**The density, transverse speed of sound and estimated Vickers hardness of crystals that contain arsenic compared**

Consider the 9 crystals that contain arsenic in the table below, whose density, transverse speed of sound and estimated Vickers hardness have been obtained from PET-MAD-S 1.6 calculations run in UPET.

| crystal | structure | density (g/cm³) | transverse speed of sound (km/s) | estimated Vickers hardness (GPa) |
|---|---|---|---|---|
| In4B2As3P3 | Cm | 5.177 | 2.824 | 6.2 |
| Al4SbAsP2 | Cm | 3.279 | 3.409 | 5.8 |
| Ga2SbAs | R3m | 5.399 | 2.522 | 5.2 |
| Al2In2As3P | Pm | 4.514 | 2.755 | 5.2 |
| Al2GaInSbAs3 | P1 | 4.732 | 2.625 | 4.9 |
| In8AsP7 | Cm | 4.822 | 2.453 | 4.4 |
| Ga2In2SbAs3 | Pm | 5.516 | 2.298 | 4.4 |
| In4SbAsP2 | Pmm2 | 5.230 | 2.217 | 3.9 |
| In10SbAs6P3 | P1 | 5.344 | 2.180 | 3.8 |

Of all the crystals in the table, Ga2In2SbAs3 has the highest density, 5.516 g/cm³, and Al4SbAsP2 the lowest, 3.279 g/cm³. The density and the transverse speed of sound tend to move in opposite directions: where the density is higher, the transverse speed of sound is usually lower. A case that runs against it is In4B2As3P3, whose density of 5.177 g/cm³ exceeds the 4.732 g/cm³ of Al2GaInSbAs3, while its transverse speed of sound of 2.824 km/s is higher than the value for Al2GaInSbAs3, 2.625 km/s. A second exception appears when Ga2SbAs is compared with In4SbAsP2. Ga2SbAs has the higher density (5.399 g/cm³ against 5.230 g/cm³), yet its transverse speed of sound of 2.522 km/s is higher than the 2.217 km/s found for In4SbAsP2. Compare In4B2As3P3 and In4SbAsP2. Their density is almost equal (5.177 g/cm³ and 5.230 g/cm³), while the transverse speed of sound is 2.824 km/s for the first and 2.217 km/s for the second. Among the crystals, 3 contain aluminium. Their mean density is 4.175 g/cm³, against 5.248 g/cm³ for the others.